The table below lists the volume per atom, density and effective hole mass of 6 crystals that contain scandium. I calculated all values with WC in GPAW.

```
crystal      structure  volume per atom (Å³)  density (g/cm³)  hole mass (mₑ)
ScPdAs    half-Heusler                18.594            6.737             0.2
ScPdP     half-Heusler                17.441            5.787             0.2
YScO3             P3m1                12.036            5.018             0.9
ScAlO3             R3c                 9.802            4.064             1.1
ScBN2             P3m1                 9.972            3.488             1.0
ScPSe2S2            C2                23.847            3.458             1.1
```

As a rule of thumb, the density and the effective hole mass pull in opposite directions here: where the density is higher, the effective hole mass tends to be smaller. The rule does not hold for ScAlO3 compared with ScBN2. Its density is higher (4.064 g/cm³ versus 3.488 g/cm³), but its effective hole mass is larger (1.1 mₑ versus 1.0 mₑ).